### Values of effective electron mass and band gap in crystals that contain selenium

The effective electron mass and band gap in this table rest on calculations with r2SCAN in GPAW 26.7.0 and cover 11 crystals that contain selenium. Unlike the other columns, the mean atomic mass follows directly from the formula, not from the calculations.

```
crystal	structure	mean atomic mass (u)	electron mass (mₑ)	band gap (eV)
Cd4Pb2Se3S3	P3m1	100	0.343	1.578
TaCu3SeS3	R3m	68	1.173	1.984
MgGeSeC	Pmm2	47	0.349	0.468
In2SeS	Pmn2_1	85	0.327	1.553
Cs2CdSeSO6	R3m	53	0.668	3.778
BaMgSe2O7	Ama2	39	0.803	1.035
SrGa2Se4	Cccm	78	0.370	2.251
ZnCd6Te6Se	Cm	113	0.092	1.104
AlAgSeS	I2_12_12_1	61	0.207	2.059
In2Se3	P6_1	93	0.160	1.547
Zn12Te10SeS	P1	90	0.123	1.696
```

A larger effective electron mass generally goes along with a lower mean atomic mass in this table, although the trend is not strict. Compared with MgGeSeC, TaCu3SeS3 has a larger effective electron mass (1.173 mₑ against 0.349 mₑ) and still a mean atomic mass that is higher (68 u against 47 u).